Films with (111) faces: density of states near the Fermi level and work function

Below are the density of states near the Fermi level and work function of 10 films with (111) faces, all computed with PBE using SIESTA.

| crystal | crystal structure | film | DOS within 0.2 eV of the Fermi level (states/eV per atom) | work function (eV) |
|---|---|---|---|---|
| Cu3Ag2(111) | – | 10 Å, Ag at the surface | 0.284 | 4.70 |
| InAg3(111) | Cu3Au type | 9.8 Å | 0.424 | 4.21 |
| Fe3Pt(111) | Cu3Au type | 8.6 Å | 1.215 | 4.64 |
| Pt(111) | – | 9 Å, Pt at the surface | 1.953 | 5.66 |
| Ni3Pt(111) | – | 8 Å, Pt at the surface | 1.668 | 5.10 |
| PtRu(111) | – | 9 Å, Ru at the surface | 1.655 | 5.04 |
| NbRu3(111) | Cu3Au type | 4.5 Å | 1.257 | 4.35 |
| Fe2Co3Ni3(111) | – | 8 Å, Co at the surface | 0.968 | 4.82 |
| Fe3Pd(111) | Cu3Au type | 4.3 Å | 1.299 | 4.54 |
| FeNi2(111) | – | 12 Å, Fe at the surface | 1.436 | 4.75 |

On the whole, the work function is larger where the density of states near the Fermi level is higher. NbRu3(111) goes against this: its density of states near the Fermi level is higher than that of Cu3Ag2(111) (1.257 states/eV per atom against 0.284 states/eV per atom), yet its work function is smaller (4.35 eV against 4.70 eV). A further exception: with 1.299 states/eV per atom against 0.968 states/eV per atom, Fe3Pd(111) has a higher density of states near the Fermi level than Fe2Co3Ni3(111), yet a smaller work function (4.54 eV against 4.82 eV). Pt(111) tops the table in work function with 5.66 eV, while InAg3(111) is at the bottom with 4.21 eV.